### Crystals that contain sulfur: calculated mean nearest-neighbour distance and formation energy

The table below lists the mean nearest-neighbour distance and formation energy of 12 crystals that contain sulfur, all calculated with SevenNet-l3i5 in SevenNet.

```
crystal      structure  mean nearest-neighbour distance (Å)  formation energy (eV/atom)
BaSO3             Pnma                                1.792                       -2.19
Zn3CdS3O          Amm2                                2.245                       -0.76
ZnCuS2          Pmc2_1                                2.292                       -0.42
Zn3SeS2           P3m1                                2.378                       -0.77
ZnInPS             R3m                                2.431                       -0.46
MgZn3S4          Pm-3m                                2.576                       -0.73
HgS             P6_3mc                                2.600                       -0.14
ZnHgPb6S8         P2/m                                2.662                       -0.47
GeBi2Te2S2        Imm2                                2.686                       -0.15
Ge3SnTe2SeS         Pm                                2.702                       -0.20
Mg2Cd2TeS3        Pmmm                                2.709                       -0.78
Ba2S3           I4_1md                                2.726                       -1.64
```

We see no systematic link between the formation energy and the mean nearest-neighbour distance among these crystals. Of all the crystals listed, HgS has the highest formation energy (-0.14 eV/atom) and BaSO3 the lowest (-2.19 eV/atom).